Values of band gap, electron affinity and ionisation energy in films that contain indium

What follows is a table of band gap, electron affinity and ionisation energy for 7 films that contain indium, computed with LDA in CP2K. For the crystal structures, a relaxation with another method, PBEsol, was done first.

<table>
<tr><th>crystal</th><th>crystal structure</th><th>film</th><th>band gap (eV)</th><th>electron affinity (eV)</th><th>ionisation energy (eV)</th></tr>
<tr><td>In2S3(0001)</td><td>R-3c</td><td>5.9 Å</td><td>1.17</td><td>4.92</td><td>6.1</td></tr>
<tr><td>InAlN2(110)</td><td>I-42d</td><td>6.6 Å</td><td>0.98</td><td>4.60</td><td>5.6</td></tr>
<tr><td>InBP2(11-20)</td><td>R3m</td><td>9.1 Å</td><td>0.23</td><td>4.74</td><td>5.0</td></tr>
<tr><td>Ga2InSbAs2(11-20)</td><td>P3m1</td><td>8.4 Å</td><td>0.80</td><td>4.05</td><td>4.9</td></tr>
<tr><td>Sc2InN3(110)</td><td>I4/mmm</td><td>6.8 Å</td><td>1.27</td><td>3.19</td><td>4.5</td></tr>
<tr><td>InTlS2(11-20)</td><td>R-3m</td><td>5.8 Å</td><td>0.72</td><td>4.26</td><td>5.0</td></tr>
<tr><td>InCuTe2(110)</td><td>I-42d</td><td>6.5 Å</td><td>0.26</td><td>4.72</td><td>5.0</td></tr>
</table>

The electron affinity is largest for In2S3(0001) (4.92 eV) and smallest for Sc2InN3(110) (3.19 eV). As a rough guide, the crystals whose electron affinity is larger are mostly also the ones whose ionisation energy is higher. Compare InBP2(11-20) with InAlN2(110): the electron affinity is 4.74 eV for InBP2(11-20) and 4.60 eV for InAlN2(110), so InBP2(11-20) has the larger electron affinity. Even so, its ionisation energy of 5.0 eV is lower than the 5.6 eV of InAlN2(110).